**A computational survey of density of states near the Fermi level and defect formation energy in point defects in crystals that contain gold**

This table lists 13 point defects in crystals that contain gold together with their density of states near the Fermi level and defect formation energy, each computed with PBEsol as implemented in VASP.

```
crystal,crystal structure,defect,DOS within 0.4 eV of the Fermi level (states/eV per atom),defect formation energy (eV)
NaLiAu2Ge2,Imm2,"Li-on-Na antisite, cell of 24 atoms",0.266,-0.3
Au2S3I,R-3m,"I vacancy, cell of 23 atoms",0.520,0.0
CdAu,R-3m,"Cd-on-Au antisite, cell of 32 atoms",0.285,0.3
Cu3Au,Cu3Au type,"Au-on-Cu antisite, cell of 32 atoms",0.287,0.4
Na4AuPd3Pb4,C222,"Na vacancy, cell of 23 atoms",0.383,0.7
CoAu5Sn6,P-3m1,"Au vacancy (site 3 of 3), cell of 35 atoms",0.462,1.0
CuAuSb,Pmm2,"Sb vacancy (next to 6 Au and 3 Cu), cell of 23 atoms",0.326,1.1
LaAu,Cmcm,"B interstitial, −0.5% biaxial strain in the (001) plane, cell of 25 atoms",0.826,1.1
Ba3Au2,R-3,"C interstitial, cell of 31 atoms",0.786,2.0
InAuO2,R-3m,"Au interstitial, cell of 29 atoms",0.087,2.4
Zr3Au,Pm-3n,"Au vacancy, cell of 31 atoms",1.085,2.7
MnAuSn,half-Heusler,"Sn vacancy, cell of 23 atoms",0.394,2.8
AlAuO2,R-3m,"Al vacancy, cell of 27 atoms",0.269,7.7
```

The defect formation energy and the density of states near the Fermi level do not appear to be related in any systematic way here. The defects are neutral throughout, and the reported energies assume exchange of atoms with the pure elements.